Formation energy, density and volume per atom of crystals of space group I4/mmm that contain tin

The table below lists formation energy, density and volume per atom for 8 crystals of space group I4/mmm that contain tin, calculated with PET-MAD-S 1.6 in UPET 0.3.1. Mean atomic mass is taken from the formula and is not an output of the calculations.

<table>
<tr><th>crystal</th><th>formation energy (eV/atom)</th><th>density (g/cm³)</th><th>volume per atom (Å³)</th><th>mean atomic mass (u)</th></tr>
<tr><td>In2AgAu11Sn2</td><td>−0.03</td><td>15.1</td><td>18.9</td><td>171.35</td></tr>
<tr><td>V2Sn</td><td>−0.07</td><td>7.7</td><td>15.8</td><td>73.53</td></tr>
<tr><td>SnPb2S3</td><td>−0.61</td><td>6.7</td><td>26.1</td><td>104.88</td></tr>
<tr><td>Sn4PbTe5</td><td>−0.33</td><td>6.6</td><td>33.1</td><td>132.00</td></tr>
<tr><td>Sn4PbSe5</td><td>−0.47</td><td>6.4</td><td>27.9</td><td>107.69</td></tr>
<tr><td>Ba3Sn2Te7</td><td>−1.03</td><td>5.7</td><td>37.7</td><td>128.55</td></tr>
<tr><td>Si2Sn</td><td>0.60</td><td>4.8</td><td>20.0</td><td>58.29</td></tr>
<tr><td>Cs2BaSnBr2Cl4</td><td>−2.05</td><td>3.4</td><td>40.5</td><td>82.35</td></tr>
</table>

Crystals with a higher formation energy mostly have a smaller volume per atom. Compare Sn4PbTe5 and SnPb2S3: Sn4PbTe5 has the higher formation energy (−0.33 eV/atom, −0.61 eV/atom), yet its volume per atom of 33.1 Å³ is larger than that of SnPb2S3, 26.1 Å³. The same deviation appears for Si2Sn and V2Sn. With 0.60 eV/atom against −0.07 eV/atom, the formation energy of Si2Sn is higher. Its volume per atom, 20.0 Å³, is nevertheless larger than that of V2Sn, 15.8 Å³. The largest volume per atom in the table belongs to Cs2BaSnBr2Cl4 at 40.5 Å³, the smallest to V2Sn at 15.8 Å³.